# Table of ionisation energy, band gap and mean nearest-neighbour distance: films that contain potassium

The ionisation energy, band gap and mean nearest-neighbour distance of 21 films that contain potassium were computed in GPAW at the PBEsol level and are listed here.

<table>
<tr><th>crystal</th><th>crystal structure</th><th>film</th><th>ionisation energy (eV)</th><th>band gap (eV)</th><th>mean nearest-neighbour distance (Å)</th></tr>
<tr><td>KAsF6(11-20)</td><td>R-3</td><td>7.4 Å</td><td>9.6</td><td>5.31</td><td>1.8895</td></tr>
<tr><td>KClO4(001)</td><td>Pnma</td><td>10.9 Å</td><td>7.4</td><td>5.68</td><td>1.6862</td></tr>
<tr><td>KNa2Cl3(010)</td><td>Immm</td><td>14.8 Å</td><td>6.4</td><td>4.95</td><td>2.8319</td></tr>
<tr><td>K4NaCl5(001)</td><td>I4/m</td><td>12.3 Å</td><td>6.3</td><td>4.99</td><td>2.9490</td></tr>
<tr><td>KCl(110)</td><td>rock salt</td><td>13.3 Å</td><td>5.8</td><td>4.47</td><td>3.0572</td></tr>
<tr><td>KI(001)</td><td>–</td><td>10 Å, K at the surface</td><td>5.7</td><td>4.01</td><td>3.4739</td></tr>
<tr><td>K2Na3Cl5(001)</td><td>–</td><td>14 Å, K at the surface</td><td>5.6</td><td>4.75</td><td>2.8025</td></tr>
<tr><td>Rb2KI3(001)</td><td>–</td><td>10 Å, Rb at the surface</td><td>5.5</td><td>3.99</td><td>3.4960</td></tr>
<tr><td>KAgBr2(10-10)</td><td>P-3m1</td><td>14.7 Å</td><td>5.3</td><td>1.99</td><td>2.9006</td></tr>
<tr><td>KInS2(110)</td><td>I-42d</td><td>10.1 Å</td><td>5.3</td><td>2.15</td><td>2.5808</td></tr>
<tr><td>KTlCl2(001)</td><td>–</td><td>12 Å, Tl at the surface</td><td>5.3</td><td>2.98</td><td>3.0423</td></tr>
<tr><td>Cs2KI3(001)</td><td>–</td><td>10 Å, Cs at the surface</td><td>4.8</td><td>3.79</td><td>3.5022</td></tr>
<tr><td>KInTe2(101)</td><td>I4/mcm</td><td>8.3 Å</td><td>4.7</td><td>1.30</td><td>2.9255</td></tr>
<tr><td>KNaZn2P2(11-20)</td><td>–</td><td>8 Å, Na at the surface</td><td>4.7</td><td>1.50</td><td>2.5233</td></tr>
<tr><td>KMg3In2Bi3(100)</td><td>–</td><td>7 Å, In at the surface</td><td>4.5</td><td>0.17</td><td>3.0116</td></tr>
<tr><td>KBiS2(11-20)</td><td>–</td><td>10 Å, K at the surface</td><td>4.4</td><td>1.16</td><td>2.8016</td></tr>
<tr><td>KAg2SbTe4(100)</td><td>I-42m</td><td>14.6 Å</td><td>4.1</td><td>0.46</td><td>2.7946</td></tr>
<tr><td>CsKSe(110)</td><td>half-Heusler</td><td>8.5 Å</td><td>3.4</td><td>1.61</td><td>3.3639</td></tr>
<tr><td>KSnAs(10-10)</td><td>P6_3mc</td><td>7.1 Å</td><td>3.2</td><td>0.44</td><td>2.8433</td></tr>
<tr><td>KTiPBr(11-20)</td><td>R3m</td><td>3.8 Å</td><td>3.1</td><td>0.26</td><td>2.6217</td></tr>
<tr><td>K4ZnAsP(11-20)</td><td>R3m</td><td>14.1 Å</td><td>2.9</td><td>0.48</td><td>2.7927</td></tr>
</table>

The mean nearest-neighbour distance ranges from 1.6862 Å for KClO4(001) to 3.5022 Å for Cs2KI3(001). The mean nearest-neighbour distance does not follow the band gap in any clear way here.